# Crystals of three elements: degree of spin polarisation near the Fermi level, net spin moment per atom and density of states near the Fermi level

Calculations with PBE in SIESTA 5.4.2 supplied the degree of spin polarisation near the Fermi level, net spin moment per atom and density of states near the Fermi level for the 7 crystals of three elements listed here. All structures entered the calculations already relaxed, the relaxation having been done with PBEsol. The mean atomic mass in the table is not a result of the calculations. It follows directly from the chemical formula.

| crystal | structure | degree of spin polarisation (%) | net moment per atom (μB) | DOS within 0.2 eV of the Fermi level (states/eV per atom) | mean atomic mass (u) |
|---|---|---|---|---|---|
| Mn3AlN | Pm-3m | 25.2 | 0.571 | 0.63 | 41 |
| CrAgO2 | R-3m | 84.1 | 0.579 | 0.57 | 48 |
| FeNiB | Fmmm | 13.5 | 0.622 | 0.77 | 42 |
| CoNiCu | Imm2 | 73.0 | 0.760 | 1.14 | 60 |
| Mn2Ni5Pt | P4/mmm | 3.8 | 1.210 | 0.89 | 75 |
| Fe6GeAs | R-3m | 4.8 | 1.364 | 0.76 | 60 |
| MnFe2Co2 | Fmmm | 9.4 | 2.050 | 1.12 | 57 |

Where the net spin moment per atom is larger, the degree of spin polarisation near the Fermi level is generally lower. The tendency does not hold everywhere. For MnFe2Co2, the net spin moment per atom is 2.050 μB, above the 1.210 μB of Mn2Ni5Pt, but the degree of spin polarisation near the Fermi level of MnFe2Co2, 9.4 %, is higher than that of Mn2Ni5Pt, 3.8 %.